**Results for crystals that contain scandium: band gaps**

This table holds the calculated band gaps of 12 crystals that contain scandium. The calculations were done in VASP at the HSE06 level. All calculations start from structures relaxed beforehand with r2SCAN. No calculation is involved in the mean atomic mass. It is fixed by the formula.

```json
[
  {"crystal": "ScInN2", "structure": "P4/nmm", "band gap (eV)": 1.5, "mean atomic mass (u)": 46.95},
  {"crystal": "ScGaIn2N4", "structure": "Pm", "band gap (eV)": 2.0, "mean atomic mass (u)": 50.04},
  {"crystal": "Y6ScGaN8", "structure": "R-3m", "band gap (eV)": 1.3, "mean atomic mass (u)": 47.51},
  {"crystal": "ScNbPb2O6", "structure": "Amm2", "band gap (eV)": 3.9, "mean atomic mass (u)": 64.83},
  {"crystal": "LaYSc2O6", "structure": "Cm", "band gap (eV)": 4.8, "mean atomic mass (u)": 41.37},
  {"crystal": "ScZn4AlO7", "structure": "P6_3/mmc", "band gap (eV)": 3.7, "mean atomic mass (u)": 34.27},
  {"crystal": "LaSc4AlN6", "structure": "C2/m", "band gap (eV)": 1.3, "mean atomic mass (u)": 35.81},
  {"crystal": "ScAlN2", "structure": "R3m", "band gap (eV)": 4.2, "mean atomic mass (u)": 24.99},
  {"crystal": "LaYSc3BiO9", "structure": "Cm", "band gap (eV)": 4.4, "mean atomic mass (u)": 47.71},
  {"crystal": "ScAlN2", "structure": "C2/m", "band gap (eV)": 1.9, "mean atomic mass (u)": 24.99},
  {"crystal": "Sc3InB2N6", "structure": "C2", "band gap (eV)": 1.6, "mean atomic mass (u)": 29.61},
  {"crystal": "ScTa2AlO8", "structure": "P1", "band gap (eV)": 4.7, "mean atomic mass (u)": 46.82}
]
```

The band gap does not follow the mean atomic mass in any clear way in this set. ScInN2 has a mean atomic mass of 46.95 u and LaYSc3BiO9 one of 47.71 u, nearly the same. The band gap, however, comes out as 1.5 eV for ScInN2 and 4.4 eV for LaYSc3BiO9. If you take only the 5 crystals that contain oxygen, the mean band gap is 4.3 eV, compared with 2.0 eV for the rest.